Below are the electron affinity and band gap of 8 films that contain aluminium. All values come from calculations with LDA in SIESTA. Structures used here come from an earlier relaxation with PBE.

| crystal | crystal structure | film | electron affinity (eV) | band gap (eV) |
|---|---|---|---|---|
| Al3GaSb3As(11-20) | R3m | 4.3 Å | 3.721 | 1.52 |
| AlGa2In2As5(11-20) | R3m | 4.2 Å | 3.807 | 1.65 |
| AlInCu2Se4(11-20) | P-3m1 | 7.9 Å | 4.156 | 1.61 |
| Al2PN(11-20) | P3m1 | 5.2 Å | 4.184 | 1.30 |
| Al2GaInN4(010) | Cm | 6.5 Å | 4.265 | 1.61 |
| Al5AsP4(100) | I-4 | 17.6 Å | 4.608 | 0.50 |
| AlAs(110) | zinc blende | 10.1 Å | 4.636 | 0.79 |
| AlInO3(100) | C2/m | 19.2 Å | 4.765 | 2.20 |

At 4.765 eV, the electron affinity of AlInO3(100) is the largest in the set. That of Al3GaSb3As(11-20), 3.721 eV, is the smallest. The electron affinity gives no clear indication of the band gap here. Averaged over the 3 crystals that contain gallium, the electron affinity comes to 3.931 eV. For the others the mean is 4.470 eV.